Density and volume per atom of crystals that contain palladium

This entry collects density and volume per atom of 7 crystals that contain palladium. We calculated everything with HSE12, using the unnamed plane-wave code. For the mean atomic mass, the formula is all we need, so it isn't a result of the calculations.

| crystal | structure | density (g/cm³) | mean atomic mass (u) | volume per atom (Å³) |
|---|---|---|---|---|
| InAuPd | half-Heusler | 11.1 | 139.40 | 20.93 |
| AuPd2 | fluorite | 11.7 | 136.60 | 19.36 |
| CoPd8 | I4/mmm | 11.4 | 101.14 | 14.78 |
| Al2CoPd6 | Cm | 9.6 | 83.49 | 14.49 |
| TiPd | Pmma | 8.4 | 77.14 | 15.31 |
| Al4CoPd4 | Cm | 7.9 | 65.84 | 13.87 |
| Al5CoPd3 | Imm2 | 6.8 | 57.01 | 13.95 |

There is a general tendency for a larger volume per atom to come with a higher mean atomic mass. Compare TiPd with CoPd8: volume per atom is 15.31 Å³ and 14.78 Å³, mean atomic mass is 77.14 u and 101.14 u. So TiPd has the larger volume per atom but the lower mean atomic mass.